Calculated formation energy, minimum optical phonon frequency and elastic constant C11 for crystals that contain silver

The table lists formation energy, minimum optical phonon frequency and elastic constant C11 for 13 crystals that contain silver. All values were calculated with PBEsol in the unnamed plane-wave code.

| crystal | structure | formation energy (eV/atom) | min. optical phonon at Γ (cm⁻¹) | C11 (GPa) |
|---|---|---|---|---|
| CuAgIrRu | P3m1 | 0.1825 | 58.66 | 424 |
| TaCo2Ag | P4/mmm | 0.0491 | 101.65 | 353 |
| Cu2AgPt | P4mm | -0.0091 | 100.82 | 250 |
| Y2AgAuO4 | P-6m2 | -2.2872 | 29.44 | 177 |
| In2AgAuO4 | P-6m2 | -1.0379 | 31.42 | 170 |
| Ni2AgSn | Heusler | -0.0860 | 148.98 | 169 |
| Al2NiAg | Heusler | -0.2944 | 116.36 | 165 |
| Hf2AgSb3 | P-4m2 | -0.3843 | 58.12 | 147 |
| Ba2Ag2SbP | P-6m2 | -0.7558 | 54.97 | 108 |
| TiZnCuAgS4 | I-4 | -0.7220 | 53.19 | 99 |
| Zn2AlAgSe4 | I-42m | -0.6138 | 44.41 | 84 |
| Rb2AgPdF6 | I4/mmm | -1.8849 | 44.73 | 76 |
| LiAl2AgTe4 | I-4 | -0.4828 | 37.48 | 52 |

As a rule, the minimum optical phonon frequency is higher in crystals whose formation energy is higher. CuAgIrRu and Ni2AgSn are an example of an exception. Although the formation energy of CuAgIrRu is higher, at 0.1825 eV/atom against -0.0860 eV/atom, its minimum optical phonon frequency is lower, at 58.66 cm⁻¹ against 148.98 cm⁻¹.

The comparison of LiAl2AgTe4 with Ba2Ag2SbP gives another exception. LiAl2AgTe4 reaches the higher formation energy of the two, with -0.4828 eV/atom for LiAl2AgTe4 and -0.7558 eV/atom for Ba2Ag2SbP. For minimum optical phonon frequency, the value of LiAl2AgTe4 is lower, with 37.48 cm⁻¹ for LiAl2AgTe4 and 54.97 cm⁻¹ for Ba2Ag2SbP. For Ni2AgSn, the minimum optical phonon frequency is 148.98 cm⁻¹. No other crystal in the table reaches this value. At the other end, Y2AgAuO4 has the lowest minimum optical phonon frequency, 29.44 cm⁻¹.